# Crystals of three elements: volume per atom, formation energy and net spin moment per atom

We ran PBE calculations in VASP on 15 crystals of three elements, and the table shows the resulting volume per atom, formation energy and net spin moment per atom. The mean atomic mass in the table was not calculated but simply worked out from each formula.

| crystal | mean atomic mass (u) | volume per atom (Å³) | formation energy (eV/atom) | net moment per atom (μB) |
|---|---|---|---|---|
| BaCo4P12 (Im-3) | 43.8 | 14.4 | -0.536 | 0.000 |
| Mn4Cr11Ge5 (R-3m) | 57.7 | 12.5 | 0.094 | 0.996 |
| NiMo12Si3 (Pmmm) | 80.9 | 14.7 | -0.237 | 0.000 |
| LaMn4C4 (P4_2/n) | 45.2 | 10.2 | -0.029 | 0.101 |
| BaFe12B6 (R-3m) | 45.9 | 10.8 | -0.168 | 1.085 |
| Ca2Co10Bi3 (R3m) | 86.4 | 15.8 | 0.223 | 1.095 |
| CaGa9Ni (P6_3/mmc) | 66.0 | 18.4 | -0.236 | 0.000 |
| La2InFe2 (P4/mbm) | 100.9 | 23.4 | -0.072 | 0.693 |
| MnPtS2 (P-3m1) | 78.5 | 15.9 | -0.207 | 0.000 |
| Co2NiB (Pnma) | 46.8 | 9.4 | -0.194 | 0.640 |
| MnNiSb6 (C2/m) | 105.5 | 24.8 | -0.084 | 0.000 |
| Cr3Co4B7 (Cmcm) | 33.4 | 8.3 | -0.304 | 0.179 |
| LuV4Al8 (I4/mmm) | 45.7 | 16.5 | -0.252 | 0.000 |
| GaNi2Ge3 (C222_1) | 67.5 | 15.0 | -0.228 | 0.000 |
| NbFeC (Pmma) | 53.6 | 10.8 | -0.085 | 0.000 |

- MnNiSb6 shows the largest volume per atom in this set, 24.8 Å³, and Cr3Co4B7 the smallest, 8.3 Å³.
- There is a general tendency for the volume per atom to be larger in crystals whose mean atomic mass is higher, with some exceptions.
- Mn4Cr11Ge5 and LuV4Al8 break the pattern: Mn4Cr11Ge5 has the higher mean atomic mass of the two (57.7 u versus 45.7 u), and still its volume per atom (12.5 Å³) is smaller than that of LuV4Al8 (16.5 Å³).
- A further exception is found in Co2NiB and BaCo4P12, where Co2NiB has the higher mean atomic mass of the two (46.8 u versus 43.8 u) while its volume per atom (9.4 Å³) is smaller than that of BaCo4P12 (14.4 Å³).